# Lattice parameter a and bulk modulus for crystals of space group P-43m that contain selenium

Here are lattice parameter a and bulk modulus for 8 crystals of space group P-43m that contain selenium. The calculations used SevenNet-l3i5 and were carried out in SevenNet 0.13.0.

```
crystal     a (Å)  bulk modulus (GPa)
MnBe3Se4     5.40               68.96
Mn3BeSe4     5.76               65.41
Cd4TeSe3     6.31               40.89
Na3CaLuSe4   6.51               31.02
Cd4Te3Se     6.53               36.04
Na3CaYSe4    6.57               31.64
Na3CaLaSe4   6.66               36.63
Na3CaBiSe4   6.67               27.36
```

Crystals with a higher bulk modulus mostly have a smaller lattice parameter a. Na3CaLaSe4 and Na3CaLuSe4 are one exception to this. The bulk modulus of Na3CaLaSe4 is higher (36.63 GPa against 31.02 GPa). Its lattice parameter a is larger (6.66 Å against 6.51 Å).

For the 4 crystals that contain calcium, the bulk modulus averages 31.66 GPa. For all others it averages 52.82 GPa. The bulk modulus ranges from 27.36 GPa for Na3CaBiSe4 to 68.96 GPa for MnBe3Se4.